This table gives the minimum direct gaps of 9 crystals that contain zirconium as calculated with r2SCAN in the unnamed code. Before these calculations, the crystal structures had been relaxed with PBE. The mean atomic mass is given for reference and is obtained from the formula alone.

| crystal | structure | mean atomic mass (u) | minimum direct gap (eV) |
|---|---|---|---|
| ZrSi2N4 | Cc | 29.06 | 2.352 |
| Sr2ZrTiO6 | P4/mmm | 41.03 | 2.514 |
| Zr2HfTiO8 | Pmm2 | 44.73 | 2.659 |
| Zr2HfTiO8 | Pm | 44.73 | 2.805 |
| Ba4ZrHfTi2O12 | Amm2 | 55.34 | 2.811 |
| ZrHf2SnO8 | R3m | 57.91 | 3.477 |
| ZrSnO4 | P2_1 | 45.66 | 3.515 |
| ZrHfGe2O8 | Cm | 45.25 | 4.337 |
| ZrHfO4 | C2/m | 55.62 | 4.877 |

Of all crystals in the table, ZrHfO4 has the largest minimum direct gap, at 4.877 eV, and ZrSi2N4 the smallest, at 2.352 eV. The minimum direct gap and the mean atomic mass move mostly in the same direction: a larger minimum direct gap usually goes with a higher mean atomic mass. The minimum direct gap of ZrHfGe2O8 is larger than that of Ba4ZrHfTi2O12, 4.337 eV compared with 2.811 eV, and still its mean atomic mass is lower: 45.25 u for ZrHfGe2O8, 55.34 u for Ba4ZrHfTi2O12.